### Formation energy, shear modulus and longitudinal speed of sound calculated for crystals of space group P2_1/c that contain oxygen

The formation energy, shear modulus and longitudinal speed of sound of 12 crystals of space group P2_1/c that contain oxygen, calculated at the SevenNet-l3i5 level with SevenNet 0.13.0, are listed in the table.

```
crystal,formation energy (eV/atom),shear modulus (GPa),longitudinal speed of sound (km/s)
Gd2LuScO6,-3.521,69,5.581
ZrO2,-3.348,80,7.099
ScTaO4,-3.170,92,6.954
LaLuAl2O6,-3.138,54,5.618
LuYAl2O6,-3.129,62,6.185
LuScAl2O6,-3.120,66,6.541
LaYAl2O6,-3.102,51,6.080
YScAl2O6,-3.087,62,7.356
YNbO4,-2.998,76,7.312
NbAlO4,-2.522,116,8.779
RbCOF3,-2.045,4,2.559
HfSe2O6,-1.720,18,3.415
```

The shear moduli range from 4 GPa for RbCOF3 to 116 GPa for NbAlO4. As a general tendency, crystals whose longitudinal speed of sound is higher also have a higher shear modulus. An exception is provided by YScAl2O6 and ScTaO4: YScAl2O6 has the higher longitudinal speed of sound (7.356 km/s against 6.954 km/s), yet its shear modulus is lower (62 GPa against 92 GPa).

It is not shown by such calculations that all of these crystals can be produced, and several are known only from theory.